**Calculated density and lattice parameter a of crystals of space group P3m1 that contain iodine**

Calculations with r2SCAN+rVV10, carried out in VASP 6.6.1, provide the density and lattice parameter a of the 8 crystals of space group P3m1 that contain iodine listed in the table below.

```
crystal   density (g/cm³)  a (Å)
SnPI                5.198   3.95
PTeI                5.298   3.93
Cd2AsI              5.330   4.49
AsTeI               5.698   4.05
SbTeI               5.699   4.27
BiTeI               6.648   4.36
Ag2PbPI             7.324   4.34
Ag2PbSbI            7.505   4.59
```

The highest density in the table belongs to Ag2PbSbI, at 7.505 g/cm³, while the lowest is that of SnPI, at 5.198 g/cm³. A tendency can be observed for the density to be higher in crystals whose lattice parameter a is larger, though not without exceptions. Compared with SbTeI, Cd2AsI has the larger lattice parameter a (4.49 Å against 4.27 Å) and nevertheless the lower density (5.330 g/cm³ against 5.699 g/cm³), contrary to the tendency. As one element is replaced by its heavier group neighbours (PTeI 5.298 g/cm³, AsTeI 5.698 g/cm³, SbTeI 5.699 g/cm³, BiTeI 6.648 g/cm³), the density grows steadily.